Crystals of space group I-4m2: band gaps

Listed here are 7 crystals of space group I-4m2 with their band gaps. The values come from calculations with PBE, run in ABINIT. Unlike the other columns, the mean atomic mass requires no calculation beyond the formula.

| crystal | band gap (eV) | mean atomic mass (u) |
|---|---|---|
| Si4GeC5 | 1.40 | 24.5 |
| Al5Sb3As2 | 1.05 | 65.0 |
| Ga3AsP2 | 1.04 | 57.7 |
| Zn5TeSe2S2 | 1.01 | 67.7 |
| Ga3As2P | 0.57 | 65.0 |
| Ge5Sn | 0.00 | 80.3 |
| Hg5TeSe4 | 0.00 | 144.6 |

A larger band gap goes, on the whole, with a lower mean atomic mass. Compared with Ga3AsP2, Al5Sb3As2 has a larger band gap, 1.05 eV against 1.04 eV. Even so, its mean atomic mass of 65.0 u is higher than that of Ga3AsP2, 57.7 u.